## Point defects in crystals that contain zirconium and their distance to the site's neighbours, density of states near the Fermi level and change in volume per atom

We tabulate the distance to the site's neighbours, density of states near the Fermi level and change in volume per atom for 6 point defects in crystals that contain zirconium. Every entry was calculated. The method is HSEsol, and the program is the unnamed code.

| crystal | crystal structure | defect | mean distance to neighbours (Å) | DOS within 0.4 eV of the Fermi level (states/eV per atom) | change in volume (%) |
|---|---|---|---|---|---|
| ZrB2 | P6/mmm | V-doped, cell of 24 atoms | 2.46 | 0.1 | -2.833 |
| Zr5C3N2 | R-3m | Mo-doped, cell of 30 atoms | 2.28 | 0.2 | -1.441 |
| ZrAl2Ga | I4/mmm | Zn-doped, cell of 36 atoms | 2.90 | 0.3 | 0.057 |
| Zr5Si3 | P6_3/mcm | Al-doped, cell of 48 atoms | 2.93 | 0.4 | 0.524 |
| ZrHf2C2 | R-3m | N-doped, cell of 35 atoms | 2.28 | 0.4 | -0.587 |
| ScZr3Co8 | R3m | Lu-doped, cell of 48 atoms | 2.85 | 0.8 | 0.466 |

The density of states near the Fermi level mostly grows with the change in volume per atom. A few crystals may break this pattern. Zn-doped ZrAl2Ga and N-doped ZrHf2C2 go against this tendency. Zn-doped ZrAl2Ga has the larger change in volume per atom, 0.057 % against -0.587 %. Yet its density of states near the Fermi level is lower, 0.3 states/eV per atom against 0.4 states/eV per atom.